The values in this table were calculated, not taken from elsewhere: maximum shift of a host atom and outward shift of the neighbours for 8 point defects in crystals that contain indium, from PET-OMat-S runs in UPET.

```
crystal,crystal structure,defect,max. shift of a host atom (Å),mean outward shift of neighbours (Å)
GaInSbP,Pmm2,"P-on-Sb antisite, cell of 32 atoms",0.21,-0.20
In3Sb2P,Imm2,"P vacancy, cell of 29 atoms",0.54,-0.09
GaIn2N3,P3m1,"N vacancy (site 5 of 6), cell of 35 atoms",0.12,-0.08
Al3GaIn2N6,Cm,"N vacancy (site 3 of 6), cell of 35 atoms",0.14,0.02
Sc5InN6,P2/m,"N vacancy (site 1 of 4), cell of 23 atoms",0.17,0.02
Hf3InN4,Pm-3m,"Hf vacancy, cell of 31 atoms",0.12,0.09
MgAlInO4,R3m,"Mg-on-Al antisite, cell of 28 atoms",0.13,0.12
AlGa3In2As6,C2,"In vacancy (site 2 of 2), cell of 35 atoms",0.73,0.14
```

The outward shift of the neighbours ranged from -0.20 Å for the P-on-Sb antisite in GaInSbP up to 0.14 Å for the In vacancy in AlGa3In2As6. The outward shift of the neighbours did not follow the maximum shift of a host atom in any clear way here. Averaged over the 3 crystals that contain aluminium, the outward shift of the neighbours was 0.09 Å. For the others the mean was -0.05 Å.